We ran LDA calculations in VASP for 11 films with (10-10) faces. The table shows the resulting density of states near the Fermi level and work function. Before the calculations, the structures were relaxed with PBE.

<table>
<tr><th>crystal</th><th>crystal structure</th><th>film</th><th>DOS within 0.2 eV of the Fermi level (states/eV per atom)</th><th>work function (eV)</th></tr>
<tr><td>Pd6SiGe2(10-10)</td><td>P-62m</td><td>17.4 Å</td><td>0.27</td><td>5.0</td></tr>
<tr><td>TaN(10-10)</td><td>NiAs type</td><td>10.1 Å</td><td>0.29</td><td>4.8</td></tr>
<tr><td>NaHg2(10-10)</td><td>P6/mmm</td><td>13.5 Å</td><td>0.38</td><td>4.2</td></tr>
<tr><td>Ti3CN2(10-10)</td><td>P-3m1</td><td>10.5 Å</td><td>0.42</td><td>4.1</td></tr>
<tr><td>GaSn(10-10)</td><td>NiAs type</td><td>11.5 Å</td><td>0.43</td><td>4.2</td></tr>
<tr><td>NbN(10-10)</td><td>–</td><td>8 Å, Nb at the surface</td><td>0.49</td><td>3.8</td></tr>
<tr><td>Hf2CO(10-10)</td><td>R-3m</td><td>5.6 Å</td><td>0.52</td><td>4.3</td></tr>
<tr><td>PtPb(10-10)</td><td>NiAs type</td><td>15.2 Å</td><td>0.61</td><td>4.3</td></tr>
<tr><td>MoGe(10-10)</td><td>P6/mmm</td><td>10.9 Å</td><td>0.62</td><td>4.5</td></tr>
<tr><td>FeBC(10-10)</td><td>P6_3mc</td><td>7.1 Å</td><td>0.65</td><td>4.6</td></tr>
<tr><td>CuSe(10-10)</td><td>NiAs type</td><td>13.4 Å</td><td>0.69</td><td>5.7</td></tr>
</table>

The highest density of states near the Fermi level is found for CuSe(10-10) (0.69 states/eV per atom), the lowest density of states near the Fermi level for Pd6SiGe2(10-10) (0.27 states/eV per atom). In this set, the density of states near the Fermi level does not follow the work function in any clear way.